# Calculated formation energy and band gap of crystals that contain strontium

The formation energy and band gap of the 7 crystals that contain strontium in the following table are calculated values, obtained with LDA as implemented in VASP 6.6.1. Unlike the other columns, the mean atomic mass is derived from the formula rather than calculated.

| crystal | structure | formation energy (eV/atom) | band gap (eV) | mean atomic mass (u) |
|---|---|---|---|---|
| SrCaZrTiO6 | P-42c | -3.61 | 2.804 | 36.28 |
| Sr2ZrRuO6 | P4/mcc | -2.95 | 0.000 | 46.35 |
| SrNbAsS6 | P312 | -0.83 | 0.000 | 49.76 |
| SrCuSO | Pm | -1.53 | 0.000 | 49.81 |
| Sr2TiBiO6 | P4/mmm | -2.75 | 0.000 | 52.81 |
| BaSr2O3 | Cmcm | -2.99 | 2.626 | 60.09 |
| SrLaGe4 | P6/mmm | -0.60 | 0.000 | 86.17 |

In general, a higher formation energy goes along with a smaller band gap in this set. At one end of the range stands SrLaGe4, whose formation energy of -0.60 eV/atom is the highest in the table, and at the other end SrCaZrTiO6, with -3.61 eV/atom.